The table contains 9 point defects in crystals that contain phosphorus together with their distance to the site's neighbours and change in volume per atom, which were calculated with GFN1-xTB in tblite 0.8.0.

| crystal | crystal structure | defect | mean distance to neighbours (Å) | change in volume (%) |
|---|---|---|---|---|
| Ga3InAs2P2 | R3m | N-doped, cell of 32 atoms | 2.25 | -2.787 |
| Al2AsP | P-4m2 | 10% S | 2.40 | 1.459 |
| Al5AsP4 | R3m | S-doped, cell of 40 atoms | 2.42 | 1.338 |
| Al4As3P | Amm2 | Sn-doped, cell of 32 atoms | 2.54 | 1.835 |
| Al3Ga3AsP5 | Cm | Sn-doped, cell of 24 atoms | 2.66 | 1.111 |
| AlGa2In2P5 | R3m | 20% Si | 2.61 | 1.224 |
| In3AsP2 | P3m1 | 8.33% Zn | 2.52 | -0.586 |
| BP | R-3m | 12.5% Ge | 2.11 | 2.954 |
| Al4Ga2As5P | P3m1 | 6.25% Be | 2.34 | -1.272 |

BP with 12.5% Ge had the largest change in volume per atom of all the crystals, 2.954 %, whereas the change in volume per atom of N-doped Ga3InAs2P2 was the smallest, -2.787 %. Sorting the crystals by distance to the site's neighbours did not bring them into any recognisable order of change in volume per atom. Sn-doped Al4As3P (2.54 Å) and In3AsP2 with 8.33% Zn (2.52 Å) were nearly matched in distance to the site's neighbours, but not in change in volume per atom, where Sn-doped Al4As3P had 1.835 % and In3AsP2 with 8.33% Zn had -0.586 %.